The following table contains 13 films with (001) faces. For each, the surface energy, ionisation energy, electron affinity and mean nearest-neighbour distance were computed with r2SCAN in VASP.

```
crystal	crystal structure	film	surface energy (J/m²)	ionisation energy (eV)	electron affinity (eV)	mean nearest-neighbour distance (Å)
NaBF4(001)	Cmcm	3.5 Å	0.2	9.62	1.032	1.562
LuVO4(001)	I4_1/a	5.5 Å	0.8	7.78	4.427	1.799
SnO2(001)	Pbcn	5.3 Å	1.6	7.61	6.200	2.002
HfO2(001)	Pbca	15.1 Å	2.0	7.51	3.676	2.052
AgReO4(001)	I4_1/a	8.5 Å	0.3	7.36	5.168	1.874
CaSO4(001)	Cmcm	3.5 Å	0.5	7.16	1.534	1.633
SnS2(001)	Fd-3m	5.3 Å	0.4	6.16	4.540	2.474
MgO(001)	rock salt	4.2 Å	1.1	5.49	1.478	2.098
OsS2(001)	Pa-3	11.2 Å	1.5	5.07	4.380	2.254
IrSi(001)	P2_13	4.7 Å	1.4	4.85	4.743	2.393
Cu2S(001)	P4_32_12	13.0 Å	0.5	4.59	3.388	2.237
PbS(001)	rock salt	18.0 Å	0.2	4.58	3.145	2.764
ZrTiO4(001)	P2_1	15.4 Å	2.5	4.38	1.369	1.977
```

No clear relation between the surface energy and the ionisation energy can be seen in this table.